Using the unnamed code, the elastic constant C11 and bulk modulus of 14 crystals of space group Pm-3m were calculated with PBEsol. The results are set out in the table below.

```
crystal   C11 (GPa)  bulk modulus (GPa)
Sr3SnO        97.38               48.87
HfV3N4       670.55              312.91
Sn3PbS4      152.22               62.28
Co3NiSi8     253.39              189.74
Mg3SnO       133.21               74.09
Hf3VN4       623.97              272.62
HfV3C4       622.63              291.95
Hf3SiN4      507.14              242.91
Ca3NbO4      302.58              148.67
Ca3TaO4      320.28              153.70
Ca3SnO       118.57               59.81
Ba3ZnO        49.50               33.49
NbO          587.10              264.18
Hf3TaC4      603.14              274.20
```

The highest bulk modulus in the table belongs to HfV3N4, at 312.91 GPa, and the lowest to Ba3ZnO, at 33.49 GPa. On the whole, the elastic constant C11 is higher where the bulk modulus is higher, though the tendency is not without exceptions.

Compare Co3NiSi8 with Ca3NbO4. The bulk modulus of Co3NiSi8 is 189.74 GPa, that of Ca3NbO4 148.67 GPa, and yet the elastic constant C11 of Co3NiSi8 (253.39 GPa) is lower than that of Ca3NbO4 (302.58 GPa). The 5 crystals that contain hafnium have a mean bulk modulus of 278.92 GPa, the others one of 114.98 GPa. In the series Mg3SnO 74.09 GPa, Ca3SnO 59.81 GPa, Sr3SnO 48.87 GPa, only one element changes, moving down its group, and the bulk modulus falls at each step.